For this exercise we take 17 sulfur vacancies and tabulate their defect formation energy and gap between filled and empty levels, values that were calculated with PBE using Quantum ESPRESSO.

```
crystal     crystal structure                                                                defect  defect formation energy (eV)  gap between filled and empty levels (eV)
Sr2SeS                 P4/nmm                             S vacancy (site 1 of 2), cell of 31 atoms                          4.74                                       0.0
MgS                 rock salt                                           S vacancy, cell of 31 atoms                          4.17                                       1.3
ReTeS                   F-43m                                           S vacancy, cell of 23 atoms                          3.58                                       0.0
Zn2SeS                   P3m1                             S vacancy (site 1 of 3), cell of 35 atoms                          3.53                                       1.4
Al5AgS8                 F-43m                            S vacancy (next to 4 Al), cell of 27 atoms                          3.44                                       1.2
Cr4AlCuS8               F-43m                   S vacancy (next to 1 Al and 3 Cr), cell of 27 atoms                          3.35                                       0.3
Na2ZnS2                  Ibam                                           S vacancy, cell of 29 atoms                          2.93                                       1.6
W2MoS6                      –             S vacancy (next to 2 Mo and 1 W), sheet, cell of 26 atoms                          2.78                                       0.9
Cd3SeS2                  P3m1                             S vacancy (site 2 of 2), cell of 23 atoms                          2.67                                       1.0
GaCuSeS            I2_12_12_1                                           S vacancy, cell of 31 atoms                          2.45                                       0.6
MgCdS2                   R-3m                                           S vacancy, cell of 27 atoms                          2.32                                       1.4
HfTiS4                     Pc                             S vacancy (site 3 of 4), cell of 23 atoms                          2.07                                       0.0
Sn2SeS3                  Imm2                             S vacancy (site 2 of 3), cell of 23 atoms                          1.24                                       0.4
Hg2SeS                   P3m1                                           S vacancy, cell of 35 atoms                          1.02                                       0.0
InCuSeS                   R3m                                           S vacancy, cell of 27 atoms                          0.89                                       0.3
Al4SiGeS10             Pmn2_1                             S vacancy (site 4 of 8), cell of 31 atoms                          0.65                                       1.9
CaS                      R-3m  S vacancy, +1.2% biaxial strain in the (111) plane, cell of 31 atoms                          0.45                                       0.3
```

The crystals the S vacancy in ReTeS and the S vacancy in Zn2SeS have nearly the same defect formation energy, 3.58 eV and 3.53 eV, yet their gap between filled and empty levels differs clearly: 0.0 eV against 1.4 eV. The gap between filled and empty levels does not follow the defect formation energy in any obvious way here.

All defects considered here are neutral, and their energies are given for atoms exchanged with the pure elements.